## Lead-doped crystals that contain nitrogen compared by density of states near the Fermi level and substitution energy

Here we compare density of states near the Fermi level and substitution energy for 10 lead-doped crystals that contain nitrogen. The values come from calculations with PBEsol, run in VASP.

```
crystal    crystal structure                      defect  DOS within 0.4 eV of the Fermi level (states/eV per atom)  substitution energy (eV)
Ti2Nb2CN3             I4/mmm  Pb-doped, cell of 32 atoms                                                      0.415                      7.62
Hf2Ti6CN7             I4/mmm  Pb-doped, cell of 32 atoms                                                      0.394                      8.63
ZrHfTi2N4             I4/mmm  Pb-doped, cell of 32 atoms                                                      0.390                      8.66
ZrTiN2                P4/mmm  Pb-doped, cell of 32 atoms                                                      0.367                      6.77
HfTiCN                   R3m  Pb-doped, cell of 28 atoms                                                      0.317                      8.30
Zr3CN2                 P-3m1  Pb-doped, cell of 24 atoms                                                      0.244                      6.75
TaBiSN2                P-6m2  Pb-doped, cell of 30 atoms                                                      0.203                      0.25
Al2In2PN3               Pmm2  Pb-doped, cell of 32 atoms                                                      0.155                      3.01
ScN                rock salt  Pb-doped, cell of 32 atoms                                                      0.118                      7.17
InN                rock salt  Pb-doped, cell of 32 atoms                                                      0.067                      1.70
```

Pb-doped ZrHfTi2N4 has the highest substitution energy in the table, at 8.66 eV. Pb-doped TaBiSN2 has the lowest substitution energy, at 0.25 eV. There is a tendency here. Crystals with a higher substitution energy mostly show a higher density of states near the Fermi level too. Take Pb-doped ZrHfTi2N4 and Pb-doped Ti2Nb2CN3. Pb-doped ZrHfTi2N4 has the higher substitution energy, 8.66 eV against 7.62 eV. But its density of states near the Fermi level is lower, 0.390 states/eV per atom against 0.415 states/eV per atom. For these defects, the charge is zero. Their energies are given for exchange of atoms with the pure elements.